## Computed band gaps of crystals of space group P3m1

The table summarizes the band gaps computed for 13 crystals of space group P3m1, using the SCAN method as implemented in GPAW 26.7.0. Structural relaxation was performed separately, using r2SCAN, before the properties were computed. Unlike the other quantities, the mean atomic mass is fixed by the chemical formula and requires no calculation.

| crystal | mean atomic mass (u) | band gap (eV) |
|---|---|---|
| Cd3HgTe2S2 | 107 | 0.000 |
| ScGaN2 | 36 | 2.517 |
| HfSi3O8 | 33 | 5.025 |
| Al5BN6 | 19 | 4.672 |
| ZrSi2C3 | 31 | 0.309 |
| TiSi2C3 | 23 | 0.874 |
| MoSiC2 | 37 | 0.000 |
| HfSi2C3 | 45 | 0.834 |
| YGaN2 | 47 | 1.192 |
| LiScS2 | 29 | 2.298 |
| Ru3SiGe4 | 78 | 0.000 |
| Cd3HgS4 | 83 | 0.861 |
| Al2Ga3InSb6 | 92 | 0.000 |

The band gap neither rises nor falls consistently in the series TiSi2C3 0.874 eV, ZrSi2C3 0.309 eV, HfSi2C3 0.834 eV, which differs only in one element taken from successive periods of the same group. A higher mean atomic mass is generally accompanied by a smaller band gap, although the trend is not strict. This tendency is not followed by YGaN2 and ZrSi2C3. Although the mean atomic mass of YGaN2 is higher (47 u against 31 u), its band gap of 1.192 eV is larger than the 0.309 eV of ZrSi2C3. A mean band gap of 2.794 eV is found for the 3 crystals that contain nitrogen, and of 1.020 eV for the others.